The table lists formation energy and mean nearest-neighbour distance for 6 crystals that contain nitrogen. All values were calculated with optB88-vdW in Quantum ESPRESSO.

| crystal | formation energy (eV/atom) | mean nearest-neighbour distance (Å) |
|---|---|---|
| WN (NiAs type) | -0.3897 | 2.1967 |
| MoN (NiAs type) | -0.6051 | 2.1834 |
| WN (wurtzite) | -0.2892 | 2.0020 |
| WN (rock salt) | 0.1161 | 2.1806 |
| ScAl2InN4 (I-4) | -1.2608 | 1.9690 |
| WN (WC type) | -0.2901 | 2.2053 |

Formation energy and mean nearest-neighbour distance do not follow each other in any clear way in this set. At the top of the range is WN (WC type), with the largest mean nearest-neighbour distance: 2.2053 Å. At the bottom is ScAl2InN4, with 1.9690 Å.